Computed mean nearest-neighbour distance and longitudinal speed of sound of crystals of space group Pmn2_1

We report the mean nearest-neighbour distance and longitudinal speed of sound of 15 crystals of space group Pmn2_1. All values were computed with PET-OMAD-S in UPET.

| crystal | mean nearest-neighbour distance (Å) | longitudinal speed of sound (km/s) |
|---|---|---|
| ZrPtGe2 | 2.5830 | 3.794 |
| LaLu2ScS6 | 2.6127 | 4.169 |
| IrSbS | 2.4479 | 4.841 |
| WMoC | 2.1028 | 6.066 |
| Pt2SiSn | 2.5313 | 4.179 |
| TiWO5 | 1.8098 | 6.187 |
| GaInSe2 | 2.5542 | 3.001 |
| In2AsP | 2.5665 | 4.274 |
| Ga2AsP | 2.3758 | 5.093 |
| InCuAg2 | 2.7914 | 3.691 |
| InHO2 | 1.4320 | 5.960 |
| Ge7C | 2.2310 | 4.964 |
| PdPtSi2 | 2.4230 | 5.059 |
| ZrHfN | 2.2239 | 5.387 |
| TiPtSi2 | 2.4989 | 5.242 |

Among these crystals, the longitudinal speed of sound is highest for TiWO5 (6.187 km/s). It is lowest for GaInSe2 (3.001 km/s). In most cases, the crystals with a higher longitudinal speed of sound have a smaller mean nearest-neighbour distance. The trend does not hold for LaLu2ScS6 and GaInSe2. LaLu2ScS6 has a longitudinal speed of sound of 4.169 km/s, which is higher than the 3.001 km/s of GaInSe2. Its mean nearest-neighbour distance of 2.6127 Å is still larger than the 2.5542 Å of GaInSe2. The comparison of TiPtSi2 with Ge7C gives another counterexample. For TiPtSi2, the longitudinal speed of sound is 5.242 km/s, and for Ge7C, it is 4.964 km/s. Despite the higher longitudinal speed of sound, TiPtSi2 has a mean nearest-neighbour distance of 2.4989 Å, which is larger than the 2.2310 Å of Ge7C. A similar longitudinal speed of sound does not imply a similar mean nearest-neighbour distance here. WMoC and InHO2 have longitudinal speeds of sound of 6.066 km/s and 5.960 km/s but mean nearest-neighbour distances of 2.1028 Å and 1.4320 Å.